# Crystals that contain phosphorus: calculated formation energy and mean nearest-neighbour distance

For 11 crystals that contain phosphorus, the formation energy and mean nearest-neighbour distance were calculated with LDA, using SIESTA 5.4.2. The results are given in the table below.

| crystal | formation energy (eV/atom) | mean nearest-neighbour distance (Å) |
|---|---|---|
| CsBaInP2 (P-4m2) | −0.4188 | 3.031 |
| Bi8PSe3 (P3m1) | −0.0750 | 3.009 |
| In5Sb2As2P (R3m) | −0.1380 | 2.647 |
| WP2 (I4/mmm) | −0.1153 | 2.589 |
| TaNbP2 (Pmm2) | −1.0696 | 2.505 |
| Cu2PbAsP (P4mm) | 0.1662 | 2.480 |
| Ga8Sb3As3P2 (P3m1) | −0.2073 | 2.458 |
| InCuPI (I2_12_12_1) | −0.2105 | 2.404 |
| Al3Ga2AsP4 (R3m) | −0.4940 | 2.363 |
| InP2BrO4 (P4/mmm) | −1.3382 | 2.126 |
| InB2P3 (Fmm2) | 0.2375 | 1.955 |

No clear connection between the formation energy and the mean nearest-neighbour distance can be seen among these crystals.